**Distance to the site's neighbours, maximum gap near the Fermi level and change in volume per atom of point defects in crystals that contain arsenic**

This data set holds 7 point defects in crystals that contain arsenic with their distance to the site's neighbours, maximum gap near the Fermi level and change in volume per atom, all calculated with r2SCAN using VASP.

| crystal | crystal structure | defect | mean distance to neighbours (Å) | max. gap near the Fermi level (eV) | change in volume (%) |
|---|---|---|---|---|---|
| InAs | zinc blende | Hf-doped, cell of 54 atoms | 2.60 | 0.23 | 0.6 |
| AlGa2InAs4 | Pm | Si-doped, cell of 32 atoms | 2.42 | 0.55 | 0.6 |
| B3As2P | Imm2 | Ge-doped, cell of 30 atoms | 2.08 | 1.18 | -0.1 |
| Al3AsP2 | Imm2 | 11.1% S | 2.46 | 1.76 | -0.7 |
| CdAs2 | I4_122 | 6.25% Se | 2.69 | 0.46 | 1.1 |
| Al4InAs2P3 | Imm2 | Ge-doped, cell of 30 atoms | 2.43 | 1.22 | 0.3 |
| Al3In2As3P2 | R3m | Te-doped, cell of 30 atoms | 2.74 | 1.05 | 2.6 |

At the two ends of the range of distance to the site's neighbours stood Te-doped Al3In2As3P2 with 2.74 Å and Ge-doped B3As2P with 2.08 Å. A larger distance to the site's neighbours tended to go with a larger change in volume per atom in this table. Not every pair followed it. Al3AsP2 with 11.1% S had a larger distance to the site's neighbours than Si-doped AlGa2InAs4 (2.46 Å against 2.42 Å), but a change in volume per atom of -0.7 %, which was smaller than the 0.6 % of Si-doped AlGa2InAs4.